For 7 point defects in crystals that contain aluminium, the distance to the site's neighbours and change in volume per atom were calculated with MACE-MPA-0, using MACE 0.3.16, and the results are collected in the table.

```
crystal	crystal structure	defect	mean distance to neighbours (Å)	change in volume (%)
Al2S3	R-3c	I-doped, cell of 30 atoms	2.8427	3.4
Al2GaIn3N6	Cm	O-doped, cell of 24 atoms	1.8642	0.5
AlAs	zinc blende	Sn-doped, cell of 32 atoms	2.6626	1.8
Al2NiCu	P2/m	Zn-doped, cell of 32 atoms	2.6478	-0.2
TaNbAl10	P312	10% Sn	2.9155	5.3
AlIr	CsCl type	Zn-doped, cell of 32 atoms	2.6334	0.1
Al2Ga4P5N	C2	12.5% Ge	2.2842	-0.2
```

The distance to the site's neighbours and the change in volume per atom move mostly in the same direction: a larger distance to the site's neighbours usually goes with a larger change in volume per atom. Compare Zn-doped Al2NiCu with O-doped Al2GaIn3N6: although Zn-doped Al2NiCu has the larger distance to the site's neighbours, 2.6478 Å as opposed to 1.8642 Å, its change in volume per atom (-0.2 %) is smaller than that of O-doped Al2GaIn3N6 (0.5 %).